Using tblite with GFN1-xTB, the minimum direct gap, mean nearest-neighbour distance, elastic constant C13 and elastic constant C33 were calculated for 8 crystals that contain nitrogen. The table below shows what came out.

| crystal | structure | minimum direct gap (eV) | mean nearest-neighbour distance (Å) | C13 (GPa) | C33 (GPa) |
|---|---|---|---|---|---|
| B6PN5 | P-62m | 1.109 | 1.50 | 3.55 | 18 |
| B3PN2 | R32 | 2.160 | 1.54 | 10.68 | 23 |
| B6AsN5 | P-62m | 0.670 | 1.51 | 3.52 | 30 |
| Si5SnN8 | I-4 | 2.785 | 1.77 | 143.52 | 242 |
| Si4GePbN8 | R3m | 2.056 | 1.90 | 96.79 | 361 |
| HfSi4GeN8 | R3m | 1.843 | 1.89 | 115.44 | 374 |
| B2PN | I-42d | 2.902 | 1.72 | 138.80 | 443 |
| B6As5N | P31m | 2.061 | 1.85 | 46.15 | 461 |

The crystal with the largest mean nearest-neighbour distance is Si4GePbN8 (1.90 Å), and the one with the smallest mean nearest-neighbour distance is B6PN5 (1.50 Å). As a rule, crystals with a higher elastic constant C33 also have a larger mean nearest-neighbour distance, though the rule does not hold in every case. One exception is given by B2PN and Si4GePbN8, with values of elastic constant C33 of 443 GPa and 361 GPa and values of mean nearest-neighbour distance of 1.72 Å and 1.90 Å. Here the crystal with the higher elastic constant C33, B2PN, has the smaller mean nearest-neighbour distance.